Calculations with MACE 0.3.16 at the MACE-MPA-0 level supply the defect formation energy and maximum shift of a host atom of the 10 lithium interstitials assembled in the table.

\begin{tabular}{lrrrr}
\hline
crystal & crystal structure & defect & defect formation energy (eV) & max. shift of a host atom (Å) \\
\hline
SiGe & zinc blende & Li interstitial, cell of 55 atoms & 0.16 & 0.07 \\
GaIn3P4 & R3m & Li interstitial, cell of 33 atoms & -0.17 & 0.08 \\
AlIn3P4 & P-43m & Li interstitial, cell of 33 atoms & -0.41 & 0.09 \\
GaAlN2 & P-4m2 & Li interstitial, cell of 33 atoms & 0.61 & 0.10 \\
MgZn3O4 & P3m1 & Li interstitial, cell of 33 atoms & 0.08 & 0.14 \\
Si3N4 & I-43d & Li interstitial, cell of 29 atoms & 1.97 & 0.17 \\
ZnAl2O4 & spinel & Li interstitial, cell of 29 atoms & 0.84 & 0.29 \\
MgZnCdO3 & P3m1 & Li interstitial, cell of 25 atoms & 1.24 & 0.36 \\
LiTaO3 & R3c & Li interstitial, cell of 41 atoms & -0.49 & 0.48 \\
LiSiNO & Pca2\_1 & Li interstitial, cell of 33 atoms & 0.27 & 0.84 \\
\hline
\end{tabular}

No consistent connection between the defect formation energy and the maximum shift of a host atom emerges from these data. At one end of the range of maximum shifts of a host atom stands the Li interstitial in LiSiNO with 0.84 Å, at the other the Li interstitial in SiGe with 0.07 Å.

Only neutral defects are considered, and their energies are stated for atoms exchanged with the pure elements.